## Results for point defects in crystals that contain nitrogen: distance to the site's neighbours, change in volume per atom and density of states near the Fermi level

The 12 point defects in crystals that contain nitrogen in the table below were calculated with PBE in VASP, and for each we give the distance to the site's neighbours, change in volume per atom and density of states near the Fermi level.

| crystal | crystal structure | defect | mean distance to neighbours (Å) | change in volume (%) | DOS within 0.4 eV of the Fermi level (states/eV per atom) |
|---|---|---|---|---|---|
| MoN | WC type | 12.5% W | 2.170 | 0.27 | 0.57 |
| ScN | rock salt | Ta-doped, cell of 32 atoms | 2.170 | -0.99 | 0.11 |
| Hf5TiN6 | P-3m1 | 4.17% C | 2.193 | 0.31 | 0.32 |
| Ti2CN | P4/mmm | 25% O | 2.197 | 0.39 | 0.34 |
| HfWN2 | P-6m2 | 11.1% Nb | 2.197 | 0.26 | 0.15 |
| Hf2TiNbN4 | P2/m | Ta-doped, cell of 32 atoms | 2.204 | -0.57 | 0.38 |
| TiN | rock salt | In-doped, cell of 32 atoms | 2.213 | 2.48 | 0.39 |
| TaMoN | P4/nmm | 25% W | 2.216 | -0.79 | 0.32 |
| HfNbCN | R3m | Ti-doped, cell of 28 atoms | 2.221 | -0.59 | 0.32 |
| HfTiN2 | P4/nmm | 6.25% C | 2.222 | 0.46 | 0.38 |
| Hf2CN | Pm | 16.7% V | 2.254 | -3.68 | 0.32 |
| Hf2Ti2AlN3 | P6_3/mmc | 16.7% As | 2.740 | 7.25 | 0.39 |

The distance to the site's neighbours and the density of states near the Fermi level do not appear to be related in any systematic way here.